In the unnamed code, we ran PBEsol calculations on 10 point defects in crystals that contain indium. The table holds the resulting defect formation energy, maximum shift of a host atom and outward shift of the neighbours.

```
crystal	crystal structure	defect	defect formation energy (eV)	max. shift of a host atom (Å)	mean outward shift of neighbours (Å)
AlGa4InSb6	R3	Sb vacancy (next to 4 Ga), cell of 23 atoms	2.91	0.9	-0.3
ScInN2	R-3m	N vacancy, +1.6% biaxial strain in the (0001) plane, cell of 27 atoms	2.80	0.1	0.0
In4SbAs3	Cm	In vacancy (site 5 of 6), cell of 31 atoms	2.39	0.7	-0.4
AlIn2As2P	Imm2	As-on-Al antisite, cell of 30 atoms	2.09	0.3	0.1
GaIn3Sb3P	Pmm2	Sb vacancy (site 1 of 3), cell of 31 atoms	2.07	0.7	-0.2
GaInAsP	Pmm2	Ga-on-As antisite (next to 4 Ga), cell of 24 atoms	1.99	0.0	0.0
Mg2AlIn	P2/m	Al vacancy, cell of 31 atoms	0.53	0.1	0.0
Ga3In2As5	R3m	In-on-Ga antisite (site 3 of 3), cell of 40 atoms	0.23	0.2	0.1
GaInSe2	–	In-on-Ga antisite, sheet, cell of 48 atoms	0.12	0.2	0.2
LiIn2CuTe4	I-4	Li-on-Cu antisite, +2% biaxial strain in the (001) plane, cell of 32 atoms	-1.49	0.1	0.1
```

As a tendency, a crystal with a larger outward shift of the neighbours has a lower defect formation energy. Not every pair fits. Take the As-on-Al antisite in AlIn2As2P (outward shift of the neighbours 0.1 Å, defect formation energy 2.09 eV) and the Al vacancy in Mg2AlIn (outward shift of the neighbours 0.0 Å, defect formation energy 0.53 eV): the As-on-Al antisite in AlIn2As2P has the larger outward shift of the neighbours, yet its defect formation energy is higher.

Among the crystals in the table, 3 contain antimony. Their mean defect formation energy is 2.46 eV, compared with 0.90 eV for all others. The defect formation energy ranges from -1.49 eV for the Li-on-Cu antisite in LiIn2CuTe4 to 2.91 eV for the Sb vacancy in AlGa4InSb6.

The defect energies are for neutral defects, with atoms exchanged with the pure elements.